# Crystals that contain arsenic: minimum direct gaps

For 18 crystals that contain arsenic, the minimum direct gaps given below were calculated with HSE06+D3(BJ) using VASP 6.6.1. Structural relaxation preceded the calculations and was done with PBE. Mean atomic masses derive from the formulas, not from the calculations.

```
crystal	structure	minimum direct gap (eV)	mean atomic mass (u)
BAs	wurtzite	2.9	43
Al4As3P	Cm	2.5	45
B4Sb2AsP	Pm	1.2	49
Al3Ga2As3P2	Imm2	2.0	51
AlAs	zinc blende	2.6	51
Al4Sb2AsP	Pm	1.5	57
Ga6As3P2N	P31m	0.4	60
AlGa2As3	P3m1	1.4	65
Al3Ga3SbAs5	P3m1	0.5	66
In2BAs2P	I-4m2	0.5	70
ZnGeAs2	Pna2_1	0.8	72
GaIn2AsP2	Imm2	1.0	73
AlIn3As3P	Pm	1.0	78
Ga4Sb2AsP	Pm	0.6	79
GaIn2As2P	I-4m2	0.7	80
AlIn2As3	P3m1	0.8	80
AlInSbAs	Pmm2	0.7	85
GaIn2As3	I-4m2	0.3	87
```

Among these crystals the minimum direct gap is largest for BAs (2.9 eV) and smallest for GaIn2As3 (0.3 eV). In most cases the mean atomic mass is lower where the minimum direct gap is larger. The tendency does not hold for AlIn2As3 and Ga6As3P2N: the minimum direct gap of AlIn2As3 is larger (0.8 eV against 0.4 eV), while its mean atomic mass is higher (80 u against 60 u).